For each of 18 crystals of space group Pm-3m, the table gives the shear modulus and volume per atom, computed with PBEsol using the VASP 6.6.1 code.

\begin{tabular}{lrr}
\hline
crystal & shear modulus (GPa) & volume per atom (Å³) \\
\hline
Rb3KBr4 & 7.16 & 39.029 \\
Rb4Br3Cl & 7.24 & 38.955 \\
K8SeS3 & 9.71 & 33.937 \\
Cu3AgBr4 & 13.48 & 19.607 \\
RbK3F4 & 16.98 & 19.663 \\
Na8S3O & 17.14 & 20.638 \\
Li8Se3S & 28.46 & 16.895 \\
La4PTe3 & 31.64 & 31.190 \\
La4PSe3 & 41.17 & 27.054 \\
La4P3Se & 46.38 & 26.768 \\
La4PS3 & 47.12 & 24.979 \\
ZnCu3O4 & 48.87 & 9.279 \\
Sc3CdC & 49.99 & 18.416 \\
Mg3ZnSeS3 & 50.51 & 17.699 \\
Y3AlP4 & 52.87 & 21.015 \\
KB6 & 102.09 & 10.610 \\
GaW3C & 114.45 & 13.972 \\
ZrTi3C4 & 179.78 & 10.692 \\
\hline
\end{tabular}

The volume per atom and the shear modulus pull in opposite directions for most of these crystals, a larger volume per atom generally coming with a lower shear modulus. One pair that breaks the pattern is Y3AlP4 and Li8Se3S. Although Y3AlP4 has a larger volume per atom (21.015 Å³, compared with 16.895 Å³ for Li8Se3S), its shear modulus is higher (52.87 GPa, compared with 28.46 GPa). Where only one element changes, going down a group of the periodic table, the shear modulus drops each time (La4PS3 47.12 GPa, La4PSe3 41.17 GPa, La4PTe3 31.64 GPa).